Values of density of states near the Fermi level and Fermi velocity are given for 7 elemental crystals. All were calculated with LDA in GPAW. The crystal structures were relaxed beforehand with r2SCAN.

```
crystal        DOS within 0.2 eV of the Fermi level (states/eV per atom)  mean Fermi velocity (×10⁵ m/s)
Pd (fcc)                                                            2.28                             2.9
Y (fcc)                                                             1.63                             3.3
Rh (fcc)                                                            1.33                             6.1
Pb (I4_1/amd)                                                       0.61                            11.9
Si (I4_1/amd)                                                       0.36                            12.6
Cd (I4/mmm)                                                         0.31                            14.2
Ag (P6_3/mmc)                                                       0.28                            13.5
```

Where the Fermi velocity is higher, the density of states near the Fermi level is mostly lower. The tendency does not hold in every case. Compare Cd and Ag: the former has the higher Fermi velocity (14.2 ×10⁵ m/s against 13.5 ×10⁵ m/s), but its density of states near the Fermi level is higher (0.31 states/eV per atom against 0.28 states/eV per atom). Across the table, the Fermi velocity ranges from 2.9 ×10⁵ m/s for Pd to 14.2 ×10⁵ m/s for Cd.